### Computed mean nearest-neighbour distance and formation energy for crystals of space group Pnma

Listed below are 11 crystals of space group Pnma with their mean nearest-neighbour distance and formation energy, all calculated with PBE+D3(BJ) using VASP 6.6.1.

```
crystal  mean nearest-neighbour distance (Å)  formation energy (eV/atom)
CuSbS2                                  2.33                      -0.333
BiF3                                    2.39                      -2.491
CuSbSe2                                 2.45                      -0.179
AsSI                                    2.51                      -0.365
P2Te3                                   2.56                       0.156
CuSbTe2                                 2.62                      -0.016
MoTeSe                                  2.62                      -0.375
InSeBr                                  2.70                      -0.678
BiSbSe3                                 2.74                      -0.326
SbSeBr                                  2.76                      -0.549
Sb2Te3                                  2.91                      -0.079
```

The formation energy ranges from -2.491 eV/atom for BiF3 to 0.156 eV/atom for P2Te3. The mean nearest-neighbour distance and the formation energy appear unrelated across these crystals.